The table lists the elastic constant C33, elastic constant C13, mean nearest-neighbour distance and elastic constant C11 of 13 crystals that contain arsenic, calculated with MACE-MPA-0 in MACE 0.3.16.

| crystal | C33 (GPa) | C13 (GPa) | mean nearest-neighbour distance (Å) | C11 (GPa) |
|---|---|---|---|---|
| BaMg2As2 (P-3m1) | 83.7 | 32.1 | 2.8458 | 91.78 |
| CaHfAs2 (R-3m) | 124.9 | 47.0 | 2.7918 | 136.23 |
| AlAs (NiAs type) | 148.6 | 58.4 | 2.6473 | 118.88 |
| GaIn4As5 (R3m) | 96.9 | 31.7 | 2.6251 | 87.51 |
| Ga2AsP (R-3m) | 115.9 | 60.8 | 2.5836 | 139.74 |
| AlGa3Sb2As2 (R3m) | 106.9 | 28.4 | 2.5518 | 91.92 |
| Ga3In4As5P2 (R3m) | 108.6 | 31.9 | 2.5431 | 92.84 |
| Mo2AsP (P-6m2) | 439.9 | 159.5 | 2.4610 | 346.48 |
| Ga5InAs4P2 (R3) | 137.4 | 32.9 | 2.4442 | 111.21 |
| Cu4SnAs10 (R3m) | 88.7 | 33.2 | 2.4328 | 67.34 |
| Ga5AsP4 (R3m) | 146.8 | 44.6 | 2.3917 | 139.49 |
| NaTi2AsC (P4mm) | 89.4 | 23.8 | 2.2835 | 108.83 |
| BSbAsP (R3m) | 81.5 | 22.7 | 2.1617 | 104.36 |

In most cases, a higher elastic constant C11 was accompanied by a higher elastic constant C33. An exception was BSbAsP, whose elastic constant C11 of 104.36 GPa exceeded the 87.51 GPa of GaIn4As5, while its elastic constant C33 of 81.5 GPa was lower than the 96.9 GPa of GaIn4As5.